**Calculated electron affinity, ionisation energy and band gap for films with (001) faces**

Here are calculated values for 11 films with (001) faces, covering electron affinity, ionisation energy and band gap, obtained with TPSS using VASP 6.6.1. These calculations start from structures that had already been relaxed with PBEsol.

```
crystal        crystal structure                    film  electron affinity (eV)  ionisation energy (eV)  band gap (eV)
LuN(001)               rock salt                   9.4 Å                    2.94                     3.2          0.225
HfTiTeO3(001)                  –  7 Å, Te at the surface                    4.59                     5.1          0.557
GaInO3(001)                 C2/m                  11.8 Å                    5.78                     6.5          0.753
PbS(001)               rock salt                  14.8 Å                    3.44                     4.2          0.781
Si(001)                     C2/m         7.9 Å, H-capped                    3.92                     5.1          1.144
Ti2SeO3(001)                   –  9 Å, Se at the surface                    5.00                     6.7          1.739
Sr2TiO4(001)              I4/mmm                   6.3 Å                    1.91                     4.0          2.056
TiGeO4(001)               P2_1/c                   9.8 Å                    4.64                     6.8          2.174
TaInO4(001)                 P2/c                   7.8 Å                    3.70                     6.6          2.874
HfTiO4(001)                    –   7 Å, O at the surface                    4.00                     7.2          3.190
HfO2(001)                 P2_1/c                   7.8 Å                    2.66                     7.2          4.534
```

As a rough rule in this table, the ionisation energy is higher for crystals whose band gap is larger, although not every pair follows it. One pair that goes against the trend is Sr2TiO4(001) and GaInO3(001). The band gap is 2.056 eV for Sr2TiO4(001) and 0.753 eV for GaInO3(001), while the ionisation energy is 4.0 eV and 6.5 eV, so the ionisation energy of Sr2TiO4(001) is lower despite its larger band gap. HfO2(001) has the largest band gap in the table at 4.534 eV, while LuN(001) has the smallest at 0.225 eV. Averaged over the 8 entries that contain oxygen, the band gap is 2.235 eV, while the remaining crystals average 0.717 eV.